Results for crystals of space group Pm-3: lattice parameter a and minimum optical phonon frequency

This table lists the lattice parameter a and minimum optical phonon frequency of 9 crystals of space group Pm-3, calculated with PBEsol in VASP.

```
crystal    a (Å)  min. optical phonon at Γ (cm⁻¹)
NaScPd6O8  5.683                           126.14
Nb6BiSb    5.271                            97.31
Ta6GeSn    5.194                           -46.67
Ta7Ir      5.177                           101.46
Ti7Ir      5.014                            87.32
IrMo7      4.967                           115.51
AlPtMo6    4.942                           126.17
NiRuMo6    4.888                            86.71
V6PdPt     4.752                            94.19
```

The lattice parameter a ranges from 4.752 Å for V6PdPt up to 5.683 Å for NaScPd6O8. There is no clear connection between the minimum optical phonon frequency and the lattice parameter a for these crystals. The mean lattice parameter a is 4.932 Å across the 3 crystals that contain molybdenum, compared with 5.182 Å across the others. Some frequencies below are listed as negative. These are imaginary frequencies, and they mean the structure isn't stable as given here.